**Volume per atom, net spin moment per atom, formation energy and density of states near the Fermi level: results for crystals that contain nickel**

Here are the calculated volume per atom, net spin moment per atom, formation energy and density of states near the Fermi level of 9 crystals that contain nickel. Method: PBE, run in the unnamed plane-wave code.

| crystal | structure | volume per atom (Å³) | net moment per atom (μB) | formation energy (eV/atom) | DOS within 0.2 eV of the Fermi level (states/eV per atom) |
|---|---|---|---|---|---|
| FeNi | C2/m | 11.358 | 1.62 | -0.01 | 0.935 |
| Fe2Co2Ni3Pt | P4mm | 11.806 | 1.40 | -0.10 | 0.688 |
| Mn2Ni3 | Immm | 11.919 | 1.68 | -0.02 | 1.018 |
| Co4NiRh2 | Imm2 | 11.977 | 1.15 | 0.05 | 1.325 |
| FeCoNiPt | P4mm | 12.500 | 1.41 | -0.05 | 0.894 |
| Ni2Pd | P-3m1 | 12.610 | 0.56 | 0.07 | 1.672 |
| CoNiPdPt | Pmmm | 13.395 | 0.89 | -0.02 | 1.413 |
| TiAl2Ni | Heusler | 14.198 | 0.27 | -0.32 | 1.031 |
| Sc2Ni2Br3N3 | P-6m2 | 16.859 | 0.24 | -0.32 | 0.346 |

A larger net spin moment per atom tends to go with a smaller volume per atom. The trend fails for Mn2Ni3 and FeNi. Mn2Ni3 has the larger net spin moment per atom of the two, 1.68 μB against 1.62 μB. Still, its volume per atom is larger, at 11.919 Å³ against 11.358 Å³. In net spin moment per atom, Sc2Ni2Br3N3 sits at the bottom with 0.24 μB. Mn2Ni3 sits at the top with 1.68 μB. Of the crystals, 3 contain iron. Their mean net spin moment per atom is 1.48 μB, against 0.80 μB for the others.

Whether every crystal here can be made is not clear from these calculations. Some are hypothetical.